Calculated net spin moment per atom outside the frozen 4f shells, formation energy and volume per atom of crystals that contain cobalt

The net spin moment per atom outside the frozen 4f shells, formation energy and volume per atom of 18 crystals that contain cobalt were obtained from PBE calculations run in VASP, and the results are tabulated here. The mean atomic mass was obtained from the formula of each crystal, not from the calculations.

| crystal | structure | mean atomic mass (u) | net moment per atom, without frozen 4f (μB) | formation energy (eV/atom) | volume per atom (Å³) |
|---|---|---|---|---|---|
| Nd2Co4Ni3C3 | P6/mmm | 61.4 | 0.166 | 0.04 | 11.8 |
| SmCo4C | P6/mmm | 66.4 | 0.473 | -0.12 | 12.3 |
| Ho5Mn3Co18B4 | P6/mmm | 69.8 | 0.705 | -0.25 | 12.6 |
| SmCo10Mo2 | Immm | 71.7 | 0.959 | -0.01 | 12.9 |
| Sm2Zn2Co15 | R-3m | 69.2 | 1.092 | -0.07 | 13.1 |
| NdFeCo4Si3 | Cmcm | 57.8 | 0.503 | -0.54 | 14.0 |
| PrGa6Co6 | Immm | 70.2 | 0.256 | -0.28 | 14.1 |
| La4PrCo10P10 | I4/mmm | 63.8 | 0.119 | -1.01 | 15.9 |
| CaHoCo2Si4 | Immm | 54.4 | 0.000 | -0.56 | 16.2 |
| TmGa3Co | Cmcm | 87.4 | 0.000 | -0.47 | 17.2 |
| NdGa3Co | Pm-3m | 82.5 | 0.046 | -0.45 | 17.9 |
| HoCo2S4 | P4/nbm | 58.7 | 0.000 | -1.09 | 18.7 |
| Ho2Ga10Co | I4/mmm | 83.5 | 0.000 | -0.35 | 18.8 |
| Dy2In16Co7 | Cmmm | 103.0 | 0.001 | -0.05 | 20.4 |
| Er5In11Co6 | Cmmm | 111.5 | 0.000 | -0.26 | 20.5 |
| HoIn4CoRh | Pnma | 112.3 | 0.030 | -0.27 | 20.6 |
| ErCoPb | P6_3mc | 144.5 | 0.000 | -0.19 | 20.7 |
| HoCo4Pb6 | I-42m | 149.4 | 0.182 | 0.14 | 21.3 |

Splitting the table into the 3 crystals that contain samarium and the rest gave mean net spin moments per atom outside the frozen 4f shells of 0.841 μB and 0.134 μB. Crystals with a larger volume per atom mostly had a smaller net spin moment per atom outside the frozen 4f shells. One counterexample was HoCo4Pb6, whose volume per atom of 21.3 Å³ was larger than that of CaHoCo2Si4, at 16.2 Å³. Its net spin moment per atom outside the frozen 4f shells, 0.182 μB, was nevertheless larger than the 0.000 μB found for CaHoCo2Si4. With PBE, volumes tend to come out slightly too large, and densities correspondingly slightly too low. Some of these crystals exist only on paper, and calculations of this kind could not show whether all of them can be made.